Crystals of space group Fmmm: calculated electron mean free path at 300 K, lattice parameter b and lattice parameter c

This table holds calculated values, not measured ones: the electron mean free path at 300 K, lattice parameter b and lattice parameter c of 8 crystals of space group Fmmm, obtained with r2SCAN in the unnamed plane-wave code.

```
crystal  electron mean free path at 300 K (nm)  b (Å)   c (Å)
TaW2Si6                                  12.74  7.905  13.706
NbW2Si6                                  12.40  7.920  13.712
VW2Si6                                   11.29  7.790  13.501
ZrTaSi                                    5.84  8.793   9.161
HfTaSi                                    5.47  8.788   9.079
HfMoSi                                    3.00  8.438   8.979
NbMoSi                                    2.67  8.435   8.632
TaMoSi                                    2.13  8.463   8.606
```

Of all the crystals here, TaW2Si6 has the longest electron mean free path at 300 K (12.74 nm), while TaMoSi has the shortest (2.13 nm). On the whole, the electron mean free path at 300 K is longer where the lattice parameter c is larger, though not in every case. NbW2Si6 and TaW2Si6 go against this: with 13.712 Å against 13.706 Å, NbW2Si6 has the larger lattice parameter c, while its electron mean free path at 300 K (12.40 nm) is shorter than that of TaW2Si6 (12.74 nm).